### Crystals that contain selenium: density, volume per atom and minimum direct gap

Below are 11 crystals that contain selenium. The columns give their density, volume per atom and minimum direct gap. These values come from optB88-vdW calculations in CP2K. The mean atomic mass is a property of the formula. The calculations do not produce it.

| crystal | structure | density (g/cm³) | mean atomic mass (u) | volume per atom (Å³) | minimum direct gap (eV) |
|---|---|---|---|---|---|
| MgZnSe2 | R3m | 4.041 | 61.91 | 25.44 | 1.39 |
| Al2Ag2SeS3 | C2 | 4.113 | 55.61 | 22.45 | 1.71 |
| LiYSe2 | R-3m | 4.537 | 63.45 | 23.22 | 2.74 |
| ZnSe | zinc blende | 5.029 | 72.18 | 23.83 | 1.05 |
| Cd5TeSe4 | I-4m2 | 5.344 | 100.55 | 31.25 | 0.26 |
| Cd2TeSe | P-4m2 | 5.412 | 107.85 | 33.09 | 0.28 |
| ZrHfSe4 | P-3m1 | 6.318 | 97.60 | 25.65 | 1.11 |
| LaTlSe2 | R-3m | 6.365 | 125.31 | 32.69 | 2.05 |
| MoSe2 | P6_3/mmc | 6.497 | 84.63 | 21.63 | 1.31 |
| WMoSe4 | Pmmn | 7.642 | 99.28 | 21.57 | 1.19 |
| Pb2TeSe | R-3m | 7.647 | 155.24 | 33.71 | 0.63 |

The density mostly grows with the mean atomic mass. A few crystals may break this pattern. An exception: Cd5TeSe4 has a mean atomic mass of 100.55 u, above the 84.63 u of MoSe2. Its density, 5.344 g/cm³, is lower than the 6.497 g/cm³ of MoSe2. The volume per atom of Cd5TeSe4 is 31.25 Å³. For MoSe2 it is 21.63 Å³. Density equals mean atomic mass divided by volume per atom. The larger volume outweighs the heavier atoms of Cd5TeSe4. This is why Cd5TeSe4 is less dense than MoSe2.